## Results for crystals of space group P3m1: calculated band gaps

The table below lists the band gaps of 10 crystals of space group P3m1, calculated with LDA in Quantum ESPRESSO. Prior to these calculations, all structures were relaxed with PBEsol. Unlike the other columns, the mean atomic mass is not a result of the calculations but is obtained from the formula of each crystal.

```
crystal	mean atomic mass (u)	band gap (eV)
Zn2Cd2SeS3	66	1.02
AlBN2	16	4.05
LaYSc2O6	41	3.21
HfTa2NbN4	86	0.00
AlSbPN	48	0.00
Si11Ge	32	0.44
CdHgTeSe	130	0.00
FeNiSbBr	79	0.00
MgCdS2	50	1.74
ScBiO3	60	1.37
```

The data suggest an inverse tendency: where the mean atomic mass is higher, the band gap is usually smaller. Zn2Cd2SeS3 and AlSbPN go against this tendency. Zn2Cd2SeS3 has the higher mean atomic mass of the two (66 u against 48 u). Yet its band gap is larger: 1.02 eV against 0.00 eV.